Table of density, volume per atom and band gap for crystals that contain gallium

What follows are calculated density, volume per atom and band gap for 18 crystals that contain gallium. I did the calculations in VASP at the r2SCAN level. The mean atomic mass is not something I calculated. It follows directly from the formula.

\begin{tabular}{lrrrr}
\hline
crystal & density (g/cm³) & mean atomic mass (u) & volume per atom (Å³) & band gap (eV) \\
\hline
Ga2In4Sb3As3 (Pmn2\_1) & 5.526 & 99 & 29.77 & 0.00 \\
GaIn5SbAs5 (Cm) & 5.527 & 95 & 28.54 & 0.00 \\
GaAgTeSe (P4mm) & 6.723 & 96 & 23.72 & 0.00 \\
Al8GaInP10 (Pm) & 2.816 & 36 & 20.94 & 1.61 \\
Zn2GaAgS4 (I-42m) & 4.426 & 55 & 20.47 & 2.03 \\
GaAs (NiAs type) & 6.282 & 72 & 19.12 & 0.00 \\
SmGa3Cu (I-4m2) & 7.555 & 85 & 18.60 & 0.00 \\
GaBAs2 (R3m) & 5.271 & 58 & 18.14 & 0.60 \\
Ga3Os (P4\_2/mnm) & 9.300 & 100 & 17.83 & 0.89 \\
AlGaAsN (P1) & 4.696 & 46 & 16.41 & 0.00 \\
Ti2Ga (P6\_3/mmc) & 5.737 & 55 & 15.96 & 0.00 \\
Ga3Pd7 (C2/m) & 10.779 & 95 & 14.70 & 0.00 \\
GaO (I4/mmm) & 5.200 & 43 & 13.69 & 2.10 \\
Al5GaP2N4 (P31m) & 3.325 & 27 & 13.43 & 1.49 \\
GaFe5 (Cmmm) & 7.995 & 58 & 12.08 & 0.00 \\
AlGa2N3 (Cmc2\_1) & 5.207 & 35 & 11.08 & 3.18 \\
Ga2NiO4 (I4/mmm) & 5.976 & 37 & 10.41 & 0.00 \\
Li2Mn3GaO8 (R-3m) & 4.644 & 27 & 9.61 & 0.00 \\
\hline
\end{tabular}

I get the highest density for Ga3Pd7 (10.779 g/cm³) and the lowest density for Al8GaInP10 (2.816 g/cm³). As far as I can see, mean atomic mass and density tend to rise together here.

Ga2In4Sb3As3 and GaFe5 don't fit the trend. Although Ga2In4Sb3As3 has the higher mean atomic mass (99 u versus 58 u), its density is lower: 5.526 g/cm³ against 7.995 g/cm³. The reason Ga2In4Sb3As3 comes out less dense than GaFe5, despite its heavier atoms, is the volume per atom. It is 29.77 Å³ for Ga2In4Sb3As3 and 12.08 Å³ for GaFe5. Although GaAgTeSe and Ga3Pd7 are about level in mean atomic mass, at 96 u and 95 u, they are well apart in density, at 6.723 g/cm³ and 10.779 g/cm³.

These results don't show which of the crystals can be made. Some of them exist only on paper.